Crystals that contain oxygen: minimum direct gap, density, mean nearest-neighbour distance and formation energy

Calculated minimum direct gap, density, mean nearest-neighbour distance and formation energy for 12 crystals that contain oxygen are given in the table. The calculations used N12 as implemented in VASP 6.6.1.

| crystal | structure | minimum direct gap (eV) | density (g/cm³) | mean nearest-neighbour distance (Å) | formation energy (eV/atom) |
|---|---|---|---|---|---|
| Bi2SeO2 | I4/mmm | 1.4 | 9.60 | 2.502 | −1.011 |
| Na2O | rutile | 1.1 | 2.10 | 2.275 | −1.072 |
| BaZn3O4 | Cmmm | 0.7 | 5.35 | 2.085 | −1.507 |
| Li2O | rutile | 3.5 | 1.78 | 1.882 | −1.690 |
| ZnWO4 | P2/c | 3.1 | 7.96 | 1.863 | −1.913 |
| Ba2SO | Pmma | 1.5 | 5.28 | 2.851 | −2.072 |
| ScAuO2 | P6_3/mmc | 2.1 | 8.41 | 2.052 | −2.158 |
| ZrTiZn2O6 | R3 | 3.3 | 5.64 | 1.947 | −2.442 |
| ZrO2 | fluorite | 3.9 | 6.37 | 2.185 | −3.375 |
| ZrO2 | rutile | 3.7 | 5.43 | 2.089 | −3.379 |
| ZrO2 | Pbcn | 4.4 | 5.60 | 2.025 | −3.399 |
| ZrO2 | I4_1/amd | 4.3 | 4.86 | 2.055 | −3.417 |

On the whole, the minimum direct gap runs against the formation energy: where the formation energy is higher, the minimum direct gap is usually smaller. This does not hold for Li2O and ScAuO2. Although the formation energy of Li2O is higher (−1.690 eV/atom compared with −2.158 eV/atom), its minimum direct gap is larger (3.5 eV compared with 2.1 eV). Bi2SeO2 and BaZn3O4 do not follow the tendency either. For Bi2SeO2 the formation energy is higher (−1.011 eV/atom, as opposed to −1.507 eV/atom for BaZn3O4), whereas its minimum direct gap is larger, 1.4 eV compared with 0.7 eV.